Surface energy and mean nearest-neighbour distance computed for films that contain phosphorus

The following data cover 11 films that contain phosphorus. For each crystal they give the surface energy and mean nearest-neighbour distance, calculated with SevenNet-l3i5 in SevenNet 0.13.0.

\begin{tabular}{lrrrr}
\hline
crystal & crystal structure & film & surface energy (J/m²) & mean nearest-neighbour distance (Å) \\
\hline
Nb2AsP(010) & Imm2 & 5.1 Å & 2.155 & 2.5038 \\
CoP(100) & Pnma & 10.0 Å & 1.815 & 2.2043 \\
BaAgP(11-20) & P6\_3/mmc & 8.9 Å & 0.591 & 2.7461 \\
CaCd2P2(11-20) & P-3m1 & 8.5 Å & 0.614 & 2.6618 \\
Ta2BP(11-20) & R-3m & 8.3 Å & 2.073 & 2.2875 \\
AlGa2In2P5(11-20) & R3m & 4.0 Å & 0.528 & 2.3607 \\
Al5AsP4(11-20) & R3m & 5.9 Å & 0.894 & 2.3588 \\
Ta2AsP(010) & Imm2 & 10.2 Å & 2.110 & 2.5252 \\
MoP(11-20) & WC type & 11.3 Å & 1.695 & 2.4229 \\
InP(110) & zinc blende & 8.4 Å & 0.570 & 2.5584 \\
LiCu2P2(100) & I4/mmm & 3.9 Å & 0.597 & 2.2755 \\
\hline
\end{tabular}

Nb2AsP(010) shows the highest surface energy in the table, with 2.155 J/m². AlGa2In2P5(11-20) lies at the other end, with 0.528 J/m². Within this table, the surface energy and the mean nearest-neighbour distance show no evident correlation.